# Formation energy and linear thermal expansion coefficient at 300 K for a set of crystals of two elements

In this exercise we examine 10 crystals of two elements. The table reports their formation energy and linear thermal expansion coefficient at 300 K, each calculated with PBEsol as implemented in VASP.

```
crystal,formation energy (eV/atom),linear thermal expansion at 300 K (×10⁻⁶/K)
Sr2N (R-3m),-0.64,11.9
AlAg (P-3m1),-0.04,18.7
WSi2 (P6_222),-0.38,7.0
SrCd (CsCl type),-0.32,21.5
NbMo (Cmmm),-0.09,5.6
Ti2N (rutile),-1.49,5.4
NiW3 (Cu3Au type),0.18,6.6
GaSb (zinc blende),-0.12,6.5
Nb3W (Fm-3m),-0.04,6.4
CuAu3 (Cu3Au type),-0.03,14.7
```

The formation energy ranges from −1.49 eV/atom for Ti2N to 0.18 eV/atom for NiW3. In this table, the linear thermal expansion coefficient at 300 K and the formation energy show no clear relation to each other.